## Bulk modulus and elastic constant C33 of crystals that contain tin

Calculated values of the bulk modulus and elastic constant C33 for 12 crystals that contain tin are summarized below. The calculations used MACE-MPA-0 as implemented in MACE 0.3.16. Only the mean atomic mass is not a computed quantity here, as it is determined by the formula.

| crystal | bulk modulus (GPa) | mean atomic mass (u) | C33 (GPa) |
|---|---|---|---|
| CdSnPb4Te6 (P-3m1) | 39 | 152.1 | 59.1 |
| NiAuSn2 (P-31m) | 86 | 123.3 | 170.8 |
| LaInRh2Sn (I4mm) | 65 | 115.7 | 109.9 |
| Sn4PbSe5 (I4/mmm) | 47 | 107.7 | 106.8 |
| Sn8Sb4Br3Cl (R-3m) | 31 | 107.0 | 36.0 |
| Ge7Sn (P3m1) | 67 | 78.4 | 135.7 |
| MgSnAs2 (I-42d) | 53 | 73.2 | 62.9 |
| Mn3Fe3GeSn (P-6m2) | 89 | 65.5 | 168.9 |
| Be2GeSnAs4 (I-4) | 65 | 63.6 | 106.3 |
| Si5Ge5Sn2 (P3m1) | 70 | 61.7 | 133.1 |
| Si3Ge2Sn (P3m1) | 69 | 58.0 | 124.8 |
| Si4SnC5 (I-4) | 189 | 29.1 | 303.9 |

Of all entries, Si4SnC5 shows the highest elastic constant C33 and Sn8Sb4Br3Cl the lowest, at 303.9 GPa and 36.0 GPa respectively. Crystals with a higher elastic constant C33 tend to have a higher bulk modulus as well, although the trend is not strict. Compared with Mn3Fe3GeSn, NiAuSn2 has a higher elastic constant C33 (170.8 GPa versus 168.9 GPa) but a bulk modulus that is lower (86 GPa versus 89 GPa), contrary to the general tendency. A mean elastic constant C33 of 187.3 GPa is found for the 3 crystals that contain silicon, compared with 106.3 GPa for the rest.